This page collects calculated gap between filled and empty levels and maximum atomic spin moment for 8 mercury-doped crystals that contain oxygen. The calculations used r2SCAN in GPAW.

| crystal | crystal structure | defect | gap between filled and empty levels (eV) | max. spin moment of an atom (μB) |
|---|---|---|---|---|
| NaIO2F2 | Cmcm | Hg-doped, cell of 24 atoms | 0.5 | 0.40 |
| NaNO3 | R-3c | Hg-doped, cell of 40 atoms | 0.5 | 0.36 |
| CaTaAlO5 | C2/c | Hg-doped, cell of 32 atoms | 0.4 | 0.19 |
| BPO4 | I-4 | Hg-doped, cell of 48 atoms | 0.6 | 0.19 |
| MgAlInO4 | Imma | Hg-doped, cell of 28 atoms | 0.0 | 0.17 |
| In2O3 | R-3c | Hg-doped, cell of 30 atoms | 0.0 | 0.14 |
| LuAl3O6 | R3 | Hg-doped, cell of 40 atoms | 0.0 | 0.13 |
| AlIn3O6 | R3 | Hg-doped, cell of 40 atoms | 0.0 | 0.11 |

The largest maximum atomic spin moment in the table belongs to Hg-doped NaIO2F2, at 0.40 μB. The smallest belongs to Hg-doped AlIn3O6, at 0.11 μB. On the whole, the maximum atomic spin moment is larger in crystals whose gap between filled and empty levels is larger. An example against the trend: Hg-doped BPO4 has a gap between filled and empty levels of 0.6 eV, Hg-doped NaIO2F2 one of 0.5 eV. The maximum atomic spin moment of Hg-doped BPO4 is 0.19 μB, which is smaller than 0.40 μB for Hg-doped NaIO2F2. The mean maximum atomic spin moment is 0.15 μB for the 4 crystals that contain aluminium. It is 0.27 μB for all other entries.